**Defect formation energy, maximum shift of a host atom and outward shift of the neighbours for sulfur vacancies**

The data cover 9 sulfur vacancies. Their defect formation energy, maximum shift of a host atom and outward shift of the neighbours were computed in MACE at the MACE-MPA-0 level.

```
crystal  crystal structure                                                                  defect  defect formation energy (eV)  max. shift of a host atom (Å)  mean outward shift of neighbours (Å)
NdS              rock salt                                             S vacancy, cell of 31 atoms                           4.1                           0.03                                   0.0
La2SO2                C2/m  S vacancy, +1.2% biaxial strain in the (10-10) plane, cell of 29 atoms                           4.6                           0.08                                   0.1
NaLuSeS             I4_1md                                             S vacancy, cell of 31 atoms                           4.3                           0.23                                   0.1
B2TeS2                   –                                      S vacancy, sheet, cell of 34 atoms                           2.9                           0.51                                   0.5
Zn5SeS4                R3m                               S vacancy (site 4 of 4), cell of 29 atoms                           3.8                           0.59                                  -0.3
ZnS                 P6_3mc                               S vacancy (site 2 of 2), cell of 31 atoms                           3.8                           0.67                                  -0.2
MgZn3S4               P3m1                               S vacancy (site 1 of 4), cell of 31 atoms                           3.8                           0.70                                  -0.2
SnPS3                   Pc                               S vacancy (site 1 of 6), cell of 39 atoms                           1.0                           1.05                                  -0.2
MgHgS2                 R3m                     S vacancy (next to 1 Hg and 3 Mg), cell of 27 atoms                           2.4                           1.28                                  -0.1
```

The defect formation energy and the maximum shift of a host atom tend to move in opposite directions. Where the defect formation energy is higher, the maximum shift of a host atom is mostly smaller. The S vacancy in ZnS and the S vacancy in B2TeS2 form an exception. The defect formation energy of the S vacancy in ZnS is 3.8 eV, against 2.9 eV for the S vacancy in B2TeS2. The maximum shift of a host atom of the S vacancy in ZnS is 0.67 Å, which is larger than the 0.51 Å of the S vacancy in B2TeS2. The S vacancy in MgHgS2 has the largest maximum shift of a host atom, with 1.28 Å. The S vacancy in NdS has the smallest, with 0.03 Å.

Each defect is neutral. Its energy is computed for atoms exchanged with the pure elements.